Notes on crystals that contain boron: band gaps

Below you find the band gaps for 8 crystals that contain boron. The numbers are calculated values. We used HSE06 in VASP 6.6.1. The column for mean atomic mass needs no calculation. The formula gives it directly.

```
crystal           mean atomic mass (u)  band gap (eV)
BN (zinc blende)                 12.41           5.79
BN (Fmm2)                        12.41           4.68
Sc3BN4 (P3m1)                    25.21           2.85
BP (zinc blende)                 20.89           2.03
GaBAs2 (I-42d)                   57.59           1.56
GaBAs2 (P-4m2)                   57.59           1.21
Ga3BAs4 (Amm2)                   64.96           0.92
Ga2BAs3 (P3m1)                   62.50           0.78
```

Crystals with a higher mean atomic mass tend to have a smaller band gap. Compare Sc3BN4 with BP. The mean atomic mass is 25.21 u for Sc3BN4 and 20.89 u for BP. By the tendency, you would expect the opposite of what we find: the band gap of Sc3BN4 is larger, 2.85 eV against 2.03 eV. The 3 crystals that contain nitrogen have a mean band gap of 4.44 eV. For the others the mean is 1.30 eV.